We ran r2SCAN calculations in Quantum ESPRESSO 7.5 for 6 crystals of space group R-3m that contain fluorine, and the table gives their minimum direct gaps. All structures used here come from a prior relaxation with PBEsol. Unlike the other columns, the mean atomic mass comes from the formula and was not calculated.

\begin{tabular}{lrr}
\hline
crystal & mean atomic mass (u) & minimum direct gap (eV) \\
\hline
LiAg3H4F8 & 30.41 & 2.338 \\
NaClF2 & 24.11 & 3.843 \\
KClF2 & 28.14 & 3.954 \\
RbClF2 & 39.73 & 3.998 \\
LaOF & 57.97 & 4.879 \\
YOF & 41.30 & 5.564 \\
\hline
\end{tabular}

YOF tops the table in minimum direct gap with 5.564 eV, while LiAg3H4F8 comes last with 2.338 eV. The mean atomic mass and the minimum direct gap tend to rise together: a higher mean atomic mass usually comes with a larger minimum direct gap. An exception appears with LiAg3H4F8 (mean atomic mass 30.41 u, minimum direct gap 2.338 eV) and NaClF2 (mean atomic mass 24.11 u, minimum direct gap 3.843 eV): the crystal with the higher mean atomic mass, LiAg3H4F8, has the smaller minimum direct gap. Replacing one element by its heavier group neighbours, as in NaClF2 3.843 eV, KClF2 3.954 eV, RbClF2 3.998 eV, increases the minimum direct gap each time.